For 14 crystals that contain niobium, the table shows the Poisson's ratio and density. These were obtained from MACE-MPA-0 calculations in MACE 0.3.16.

| crystal | Poisson's ratio | density (g/cm³) |
|---|---|---|
| Ta3Nb3As4C2 (P-3m1) | 0.3745 | 10.2 |
| Hf3NbN4 (Pmmm) | 0.3164 | 12.3 |
| TaNbCN (P4/mmm) | 0.3496 | 11.2 |
| TaNbTl6Se8 (P-43m) | 0.3502 | 7.1 |
| Y2TaNbO8 (Pnc2) | 0.3533 | 6.1 |
| Nb2AsP3 (Cm) | 0.2968 | 6.0 |
| TiTaNbC3 (P3m1) | 0.2363 | 9.1 |
| TaNb4N5 (C2/m) | 0.3992 | 9.3 |
| Na2NbSbO6 (P4/mmm) | 0.2452 | 4.7 |
| ZrTiNbN3 (Imm2) | 0.3487 | 6.9 |
| NbMo (I4_1/amd) | 0.3633 | 9.3 |
| Zr3NbO8 (I4/mmm) | 0.3328 | 6.1 |
| NbC (rock salt) | 0.2758 | 7.6 |
| Ta2NbCo12W (I4/mmm) | 0.2779 | 11.6 |

The data give no clear trend between the density and the Poisson's ratio. The Poisson's ratio of TaNb4N5 is 0.3992, the highest in the table. The Poisson's ratio of TiTaNbC3 is 0.2363, the lowest.